The density of states near the Fermi level and net spin moment per atom of 10 films with (100) faces were calculated with PBEsol in Quantum ESPRESSO, and the results are collected in the following table.

| crystal | crystal structure | film | DOS within 0.2 eV of the Fermi level (states/eV per atom) | net moment per atom (μB) |
|---|---|---|---|---|
| CdCoAs(100) | P4/nmm | 8.0 Å | 0.6 | 0.0 |
| Mn4AsP3(100) | – | 10 Å, As at the surface | 0.8 | 0.9 |
| FeNi3(100) | I4/mmm | 3.5 Å | 1.2 | 1.3 |
| V5S2O8(100) | – | 11 Å, S at the surface | 0.5 | 0.3 |
| Cr2AlB2(100) | Cmmm | 7.3 Å | 0.5 | 0.3 |
| TiVO4(100) | I-4m2 | 3.7 Å | 0.6 | 0.1 |
| CoNi6(100) | C2/m | 14.9 Å | 1.4 | 0.8 |
| Mn3AsP2(100) | – | 8 Å, As at the surface | 0.8 | 1.0 |
| NbVO4(100) | I-4m2 | 3.9 Å | 0.5 | 0.3 |
| FeBiI(100) | Pmn2_1 | 7.5 Å | 0.7 | 0.6 |

Separating the 3 crystals that contain vanadium from the others gives mean densities of states near the Fermi level of 0.5 states/eV per atom and 0.9 states/eV per atom, respectively. Density of states near the Fermi level and net spin moment per atom are positively correlated in this set: crystals whose density of states near the Fermi level is higher mostly have a larger net spin moment per atom. Compared with V5S2O8(100), CdCoAs(100) combines a higher density of states near the Fermi level (0.6 states/eV per atom versus 0.5 states/eV per atom) with a smaller net spin moment per atom (0.0 μB versus 0.3 μB), contrary to the tendency stated above.